## Table of mean nearest-neighbour distance and formation energy for crystals of space group P-4m2 that contain oxygen

Below are 18 crystals of space group P-4m2 that contain oxygen with their mean nearest-neighbour distance and formation energy. The values come from calculations with PBEsol, run in the unnamed code. The mean atomic mass is not a calculated result. It follows from the formula.

| crystal | mean nearest-neighbour distance (Å) | mean atomic mass (u) | formation energy (eV/atom) |
|---|---|---|---|
| ZrSi3O8 | 1.64 | 25.29 | -2.9001 |
| ZrSiO4 | 1.88 | 30.55 | -2.6608 |
| TaAlO4 | 1.91 | 45.32 | -2.8032 |
| TiTaO4 | 1.97 | 48.80 | -2.7926 |
| HfTiO4 | 1.98 | 48.39 | -3.2215 |
| GeSn3O8 | 1.99 | 46.40 | -1.6342 |
| ScTaO4 | 2.01 | 48.32 | -3.1427 |
| ZnCdO2 | 2.03 | 52.45 | -1.2119 |
| MgZnCd2O4 | 2.03 | 47.31 | -1.5110 |
| ScSbO4 | 2.03 | 38.45 | -2.2012 |
| ZrHfO4 | 2.07 | 55.62 | -3.5086 |
| Hf3WO8 | 2.07 | 70.61 | -2.9844 |
| ZrHf2WO8 | 2.08 | 63.34 | -2.9785 |
| Zr2HfWO8 | 2.08 | 56.06 | -2.9759 |
| YTaO4 | 2.09 | 55.64 | -3.1363 |
| TaBiO4 | 2.13 | 75.65 | -2.0384 |
| BiSbO4 | 2.17 | 65.79 | -1.1107 |
| In2O3 | 2.19 | 55.53 | -1.2939 |

Crystals with a higher mean atomic mass mostly have a larger mean nearest-neighbour distance. The tendency does not hold for Hf3WO8 and In2O3. The mean atomic mass of Hf3WO8 is higher (70.61 u, against 55.53 u for In2O3). Its mean nearest-neighbour distance is smaller (2.07 Å, against 2.19 Å). TiTaO4 and ScSbO4 are another exception. TiTaO4 has the higher mean atomic mass (48.80 u against 38.45 u), but its mean nearest-neighbour distance is smaller: 1.97 Å against 2.03 Å. The mean nearest-neighbour distance ranges from 1.64 Å for ZrSi3O8 to 2.19 Å for In2O3.